Table of maximum atomic spin moments for crystals of space group R-3m

In the table, 8 crystals of space group R-3m are listed together with their maximum atomic spin moments, obtained from r2SCAN+rVV10 calculations performed in the unnamed code. All structures were relaxed beforehand with PBE, and these geometries were kept for the present calculations. No calculation is involved in the mean atomic mass, which is determined by the formula.

```
crystal     max. spin moment of an atom (μB)  mean atomic mass (u)
Co5Pd2                                  2.06                  72.5
FeCo                                    2.92                  57.4
Co5Ag2                                  2.03                  72.9
Ni3Ir                                   0.93                  92.1
Ni3Ru                                   0.85                  69.3
Zn2CrAl3S8                              2.73                  37.2
Ni3Sb                                   0.80                  74.5
Zn2Cr3AlS8                              2.76                  40.7
```

- An inverse relation between maximum atomic spin moment and mean atomic mass is observed: a larger maximum atomic spin moment mostly goes with a lower mean atomic mass.
- Compare FeCo and Zn2CrAl3S8: the maximum atomic spin moment is larger for FeCo (2.92 μB against 2.73 μB), whereas the mean atomic mass of FeCo is higher (57.4 u against 37.2 u). This does not follow the tendency.
- Co5Ag2 and Ni3Ru likewise depart from the tendency. The maximum atomic spin moment of Co5Ag2 is larger (2.03 μB versus 0.85 μB), but its mean atomic mass of 72.9 u is higher than the 69.3 u obtained for Ni3Ru.
- The mean maximum atomic spin moment is 0.86 μB among the 3 crystals that contain nickel and 2.50 μB among those that do not.